For 8 crystals that contain sulfur, the effective hole mass and mean nearest-neighbour distance were calculated with r2SCAN+D3(BJ) using VASP 6.6.1, and the results are given below. The mean atomic mass required no calculation. It was determined from the formula of each crystal.

```
crystal      structure  hole mass (mₑ)  mean nearest-neighbour distance (Å)  mean atomic mass (u)
HfPtSe2S2           Pm             1.0                                2.473                 99.27
GaIn3Te2SeS         Cm             0.2                                2.628                 97.55
PtSn2Se5S           Cm             0.4                                2.507                 95.49
W2Mo2Se5S3          Cm             0.8                                2.455                 87.55
MoSeS             C2/m             0.8                                2.440                 68.99
GaIn3S4           P3m1             0.4                                2.476                 67.80
Sn4SeS7           P3m1             0.6                                2.583                 64.85
HfTiS4            P2/m             0.6                                2.452                 59.10
```

Effective hole mass and mean nearest-neighbour distance tended to move in opposite directions: where the effective hole mass was larger, the mean nearest-neighbour distance was mostly smaller. HfPtSe2S2 was an exception when compared with HfTiS4. Its effective hole mass was larger, 1.0 mₑ against 0.6 mₑ, and yet its mean nearest-neighbour distance was larger, 2.473 Å against 2.452 Å. HfPtSe2S2 had the largest effective hole mass in the table (1.0 mₑ), and GaIn3Te2SeS had the smallest effective hole mass (0.2 mₑ).